Calculated volume per atom and formation energy across crystals of space group I4mm that contain germanium

Calculations with r2SCAN in VASP 6.6.1 supply the volume per atom and formation energy of 7 crystals of space group I4mm that contain germanium, which the following table sets side by side.

| crystal | volume per atom (Å³) | formation energy (eV/atom) |
|---|---|---|
| Cu8Si3Ge | 12.903 | 0.061 |
| CoW2Si3Ge3 | 13.711 | 0.029 |
| CuGe4Te2Se3 | 23.231 | -0.042 |
| Ni4Pd3SiGe4 | 13.736 | -0.281 |
| Ca3HfGeO7 | 12.643 | -3.052 |
| Ba3HfGeO7 | 14.783 | -3.062 |
| Sr3HfGeO7 | 13.530 | -3.100 |

This set of crystals reveals no clear connection between the volume per atom and the formation energy. The volume per atom climbs steadily down the group, as the series Ca3HfGeO7 12.643 Å³, Sr3HfGeO7 13.530 Å³, Ba3HfGeO7 14.783 Å³ shows.

Such calculations cannot tell whether all of these crystals can be made. A few of them exist only on paper.